**Calculated electron affinity, ionisation energy and band gap of films with (010) faces**

Each of the 9 films with (010) faces below appears with its electron affinity, ionisation energy and band gap, computed with RPBE in SIESTA 5.4.2. With PBE, the crystal structures had been relaxed prior to the calculations reported here.

| crystal | crystal structure | film | electron affinity (eV) | ionisation energy (eV) | band gap (eV) |
|---|---|---|---|---|---|
| Na3ScCl6(010) | P2_1/c | 7.2 Å | 3.1 | 6.627 | 3.545 |
| Sc2TiSiO7(010) | Cm | 4.4 Å | 1.9 | 4.949 | 3.064 |
| ZrO2(010) | P2_1/c | 7.9 Å | 1.0 | 3.327 | 2.332 |
| NbVO5(010) | Cm | 5.6 Å | 4.8 | 6.942 | 2.093 |
| SiGeN2O(010) | Cm | 9.0 Å | 4.4 | 6.274 | 1.834 |
| Ge2N2O(010) | Cmc2_1 | 11.7 Å | 4.7 | 6.413 | 1.717 |
| GaCuTeSe(010) | Cc | 12.5 Å | 3.7 | 4.728 | 0.986 |
| YSc2N3(010) | C2/m | 9.9 Å | 1.7 | 2.355 | 0.640 |
| GeSnN2(010) | Ima2 | 11.7 Å | 3.6 | 4.204 | 0.625 |

In general, a higher ionisation energy goes with a larger electron affinity in this table, though not in every case. Compared with SiGeN2O(010), Na3ScCl6(010) has the higher ionisation energy (6.627 eV against 6.274 eV), but its electron affinity, 3.1 eV, is smaller than the 4.4 eV of SiGeN2O(010). Among these crystals, the highest ionisation energy belongs to NbVO5(010), at 6.942 eV, and the lowest to YSc2N3(010), at 2.355 eV.